Below are 9 crystals of space group P4/nmm. Their volume per atom and density come from calculations with r2SCAN, run in VASP 6.6.1. The mean atomic mass follows from the formula alone. No calculation of the crystal is needed for it.

| crystal | mean atomic mass (u) | volume per atom (Å³) | density (g/cm³) |
|---|---|---|---|
| AgAu | 152.42 | 17.622 | 14.36 |
| AuPd | 151.69 | 16.252 | 15.50 |
| InAuSb | 144.52 | 25.110 | 9.56 |
| In2SbAs | 106.58 | 25.712 | 6.88 |
| InMo | 105.38 | 18.862 | 9.28 |
| CuAg | 85.71 | 14.402 | 9.88 |
| Mn2Sb | 77.21 | 18.477 | 6.94 |
| YClO | 46.79 | 16.896 | 4.60 |
| MgSnO2 | 43.75 | 14.853 | 4.89 |

Most crystals with a higher density also have a higher mean atomic mass. This is a tendency, not a strict rule. The tendency does not hold everywhere. Take CuAg and In2SbAs. The density of CuAg is 9.88 g/cm³ and that of In2SbAs is 6.88 g/cm³, so CuAg has the higher density. Even so, the mean atomic mass of CuAg is lower than that of In2SbAs, 85.71 u compared with 106.58 u. Compare In2SbAs with CuAg. The atoms of In2SbAs are heavier, but they also occupy more space: 25.712 Å³ against 14.402 Å³. Since density is the mean atomic mass over the volume per atom, In2SbAs ends up less dense. For the density, the two ends of the range are AuPd and YClO. AuPd sits at the top with 15.50 g/cm³, and YClO sits at the bottom with 4.60 g/cm³.